Here you find 9 crystals that contain titanium with their maximum zone-centre phonon frequency without LO shift and band gap, all calculated with PBE using VASP.

```
crystal             max. phonon at Γ, no LO shift (cm⁻¹)  band gap (eV)
Zr3TiN4 (P4/mmm)                                   597.8          0.000
Ti2NbN3 (P-3m1)                                    575.7          0.000
TiMo (Cmmm)                                        229.3          0.000
Ti3SiGe4 (P-43m)                                   291.2          0.000
TiAlIrRu (P4mm)                                    401.3          0.000
TiGe3O8 (C2/m)                                     776.2          1.633
Ti3GeO8 (P-4m2)                                    695.0          2.040
LaTiAlGeO6 (F-43m)                                 809.4          2.506
TiO2 (C222_1)                                      980.6          3.260
```

I see a tendency for maximum zone-centre phonon frequency without LO shift and band gap to go up together, with some exceptions. Among the exceptions I count TiGe3O8 and Ti3GeO8. Here the crystal with the higher maximum zone-centre phonon frequency without LO shift, TiGe3O8 (776.2 cm⁻¹ against 695.0 cm⁻¹), has the smaller band gap (1.633 eV against 2.040 eV). The highest maximum zone-centre phonon frequency without LO shift in the table belongs to TiO2 (980.6 cm⁻¹), the lowest to TiMo (229.3 cm⁻¹). Among the 4 crystals that contain oxygen, the maximum zone-centre phonon frequency without LO shift averages 815.3 cm⁻¹. The remaining crystals average 419.1 cm⁻¹.